**Longitudinal speed of sound and elastic constant C44 in a set of crystals that contain nitrogen**

The following table gives calculated values for the longitudinal speed of sound and elastic constant C44 of 15 crystals that contain nitrogen. All values come from PBEsol calculations performed in the unnamed plane-wave code. Not every crystal considered here is necessarily one that can be made, because calculations of this kind do not show this, and some exist only on paper.

| crystal | longitudinal speed of sound (km/s) | C44 (GPa) |
|---|---|---|
| Gd2BiN (P4/nmm) | 3.489 | 19.60 |
| AlIn3As3N (P3m1) | 4.399 | 23.90 |
| LiMg4B3N6 (Im-3m) | 8.416 | 35.61 |
| LaN (wurtzite) | 4.451 | 36.78 |
| ScInN2 (P-3m1) | 6.508 | 99.25 |
| Y3InN4 (I4/mmm) | 6.964 | 113.72 |
| ZrHfV2N4 (P4/mmm) | 7.383 | 123.35 |
| Y4HfN5 (I4/m) | 7.185 | 134.22 |
| Ta2Mo2CN (I-4m2) | 6.219 | 137.03 |
| Zr2HfAlN4 (I-4m2) | 7.692 | 146.70 |
| Ti2N (rutile) | 8.777 | 149.26 |
| Nb3MoN4 (P-6m2) | 8.249 | 157.84 |
| Zr3C2N (I4/mmm) | 8.424 | 167.72 |
| ZrHfCN (P4/mmm) | 7.138 | 172.50 |
| NbN (I4_1md) | 8.975 | 226.71 |

The extremes of the longitudinal speed of sound in this set are NbN, at 8.975 km/s, and Gd2BiN, at 3.489 km/s, the former being the highest and the latter the lowest. As a rule, those crystals whose elastic constant C44 is higher also have a longitudinal speed of sound that is higher. Not every crystal fits. Ta2Mo2CN has a higher elastic constant C44 than LiMg4B3N6 (137.03 GPa against 35.61 GPa), but a lower longitudinal speed of sound (6.219 km/s against 8.416 km/s). The same irregularity appears in the comparison of ZrHfCN with Zr2HfAlN4, where ZrHfCN combines the higher elastic constant C44 (172.50 GPa, against 146.70 GPa) with a longitudinal speed of sound that is lower (7.138 km/s, against 7.692 km/s).